Calculated values of density, volume per atom and formation energy, crystals that contain nickel

This table collects calculated density, volume per atom and formation energy for 9 crystals that contain nickel. The calculations used PW91 and were carried out in SIESTA 5.4.2.

```
crystal             density (g/cm³)  volume per atom (Å³)  formation energy (eV/atom)
Ni3PtPb4 (R3m)                12.54                19.863                      0.2780
Ni3C (R-3c)                    7.90                 9.890                      0.0309
Be12Ni (I4/mmm)                2.66                 8.008                      0.0015
Ni4CuAgSn2 (R-3m)              9.38                14.246                     −0.0306
FeNi (P4/mmm)                  8.41                11.307                     −0.0893
NiCuPdSn (F-43m)               9.68                14.890                     −0.1805
Co2NiSi6 (Immm)                4.86                13.105                     −0.3991
Al4Ni3Cu2Pt (P3m1)             7.11                14.151                     −0.4494
Ni2Ir2Si3Ge (Pm)               9.71                14.081                     −0.4938
```

Of the crystals in the table, Ni3PtPb4 has the highest density, at 12.54 g/cm³, and Be12Ni has the lowest density, at 2.66 g/cm³. The volume per atom mostly increases along with the density, with some exceptions.

The tendency does not hold for Ni3C and Co2NiSi6. Although Ni3C has a higher density (7.90 g/cm³ against 4.86 g/cm³), its volume per atom is smaller (9.890 Å³ against 13.105 Å³). The density follows from two quantities: the mean atomic mass in u divided by the volume per atom in Å³, times 1.6605 for a result in g/cm³.